Crystals that contain oxygen: band gaps

This page collects calculated band gaps for 10 crystals that contain oxygen. The calculations used r2SCAN as implemented in VASP 6.6.1. Before these calculations, all structures had been relaxed with PBEsol. Unlike the other columns, the mean atomic mass needs no calculation and follows from the formula.

| crystal | structure | band gap (eV) | mean atomic mass (u) |
|---|---|---|---|
| InHgO2 | P6_3/mmc | 0.0 | 87 |
| Gd2O3 | C2/m | 3.9 | 72 |
| Lu3YO6 | Pm | 4.9 | 71 |
| TiTaNbO6 | C2/m | 0.0 | 46 |
| La2ScAlO6 | P-6m2 | 3.7 | 45 |
| MnZnO2 | P-6m2 | 0.0 | 38 |
| SrCaFe2O4 | P4/mmm | 0.0 | 38 |
| NbGaO4 | C2/m | 4.0 | 38 |
| Co3Ni3O8 | R-3m | 0.0 | 34 |
| CO2 | P6_222 | 6.9 | 15 |

Knowing the band gap of a crystal in this table says little about its mean atomic mass.